Using GPAW 26.7.0 with PBEsol, the bulk modulus, density and effective hole mass were calculated for 8 crystals of three elements, and the results are gathered in the table.

```
crystal                bulk modulus (GPa)  density (g/cm³)  hole mass (mₑ)
ScTaO4 (I-4m2)                        177            6.131           1.742
BSbO4 (I4_1/amd)                      224            6.019           1.705
SrHfS3 (P3m1)                          70            5.288           0.635
TiRuTe (half-Heusler)                 163            8.268           0.607
NbCoSi (half-Heusler)                 209            6.893           0.547
Zn3BeS4 (P3m1)                         82            3.843           0.484
InAlN2 (P3m1)                         163            5.464           0.400
LiBeSb (P4/nmm)                        44            4.335           0.225
```

The bulk modulus spans from 44 GPa for LiBeSb up to 224 GPa for BSbO4. There is a general trend for the bulk modulus to be higher where the density is higher. TiRuTe does not fit this tendency: its density is higher than that of BSbO4 (8.268 g/cm³ against 6.019 g/cm³), yet its bulk modulus is lower (163 GPa against 224 GPa).